### Effective electron mass, band gap and effective hole mass computed for a set of crystals that contain aluminium

The table lists the effective electron mass, band gap and effective hole mass of 6 crystals that contain aluminium, calculated with r2SCAN in GPAW. The structures were not relaxed with the method used here but with PBEsol. The mean atomic mass is not a result of the calculations but follows from the formula.

```
crystal,electron mass (mₑ),band gap (eV),hole mass (mₑ),mean atomic mass (u)
Al2InP3 (I-4m2),0.331,1.886,0.31,43.6
AlGa7Sb3As5 (Pm),0.058,0.589,0.11,78.4
Al2SbAs (P3m1),0.136,0.779,0.27,62.7
AlGaInP3 (P3m1),0.159,1.569,0.28,50.7
Al3SbAs2 (P3m1),0.332,1.072,0.26,58.8
Sc5AlN6 (Cm),0.456,1.095,0.38,28.0
```

Crystals with a higher mean atomic mass tend to have a smaller band gap. The tendency does not hold for Al2InP3 and Sc5AlN6. Although Al2InP3 has a higher mean atomic mass, 43.6 u against 28.0 u, its band gap of 1.886 eV is larger than the 1.095 eV of Sc5AlN6. Crystals that contain antimony, 3 in number, have a mean band gap of 0.813 eV, while the rest average 1.517 eV. The largest band gap in the table belongs to Al2InP3, at 1.886 eV, and the smallest to AlGa7Sb3As5, at 0.589 eV.